## Computed effective hole mass and band gap across crystals of two elements

Below are 6 crystals of two elements with their effective hole mass and band gap, as calculated using FLEUR with WC. The crystal structures had been relaxed with PBEsol before these calculations. No calculation is behind the mean atomic mass. It is fixed by the formula.

\begin{tabular}{lrrrr}
\hline
crystal & structure & hole mass (mₑ) & band gap (eV) & mean atomic mass (u) \\
\hline
PbTe & P6\_3/mmc & 0.194 & 1.03 & 167.40 \\
B6Sb & R-3m & 0.520 & 2.02 & 26.66 \\
SrTe & rock salt & 0.330 & 1.58 & 107.61 \\
KCl & rock salt & 1.579 & 5.22 & 37.27 \\
MgSe & zinc blende & 0.491 & 2.50 & 51.64 \\
MgS & wurtzite & 0.680 & 3.30 & 28.18 \\
\hline
\end{tabular}

Where band gap is larger, effective hole mass is usually larger too. Against the tendency, MgSe shows a larger band gap than B6Sb (2.50 eV vs. 2.02 eV), while its effective hole mass is smaller (0.491 mₑ vs. 0.520 mₑ). Of all entries, KCl has the largest band gap at 5.22 eV, while PbTe has the smallest at 1.03 eV.

For band gaps, WC usually underestimates the measured values.